## Oxygen vacancies and their calculated outward shift of the neighbours, defect formation energy and maximum gap near the Fermi level

The outward shift of the neighbours, defect formation energy and maximum gap near the Fermi level of the 8 oxygen vacancies in the following table are calculated values, obtained with PBE+D3(BJ) as implemented in CP2K.

```
crystal    crystal structure                                                                              defect  mean outward shift of neighbours (Å)  defect formation energy (eV)  max. gap near the Fermi level (eV)
SiGe3O8                   C2                                           O vacancy (site 3 of 4), cell of 23 atoms                                 -0.27                          2.82                                3.66
Li2CdSiO4               C2/m  O vacancy (5-fold site), −2.4% biaxial strain in the (001) plane, cell of 23 atoms                                  0.07                          5.34                                1.29
RbKSn2O3                R-3m                 O vacancy, +1% biaxial strain in the (0001) plane, cell of 27 atoms                                 -0.32                          3.72                                0.35
SiO2                    Pbcn                                                         O vacancy, cell of 23 atoms                                 -0.05                          2.46                                3.11
GeSnO4                  Cmmm                                 O vacancy (next to 1 Ge and 2 Sn), cell of 23 atoms                                 -0.10                          3.47                                1.34
SiGeO4                C222_1                                           O vacancy (site 2 of 2), cell of 23 atoms                                 -0.27                          3.78                                4.45
CuAuO                   Cmme                                                         O vacancy, cell of 23 atoms                                 -0.36                          0.56                                0.57
Si2GeSnO8               Cmmm                                 O vacancy (next to 1 Ge and 2 Si), cell of 23 atoms                                 -0.16                          4.13                                2.69
```

The maximum gap near the Fermi level ranges from 0.35 eV for the O vacancy in RbKSn2O3 up to 4.45 eV for the O vacancy in SiGeO4. The values give no clear sign that the outward shift of the neighbours depends on the maximum gap near the Fermi level here. A mean maximum gap near the Fermi level of 3.04 eV is found for the 5 crystals that contain silicon, against 0.75 eV for all other entries.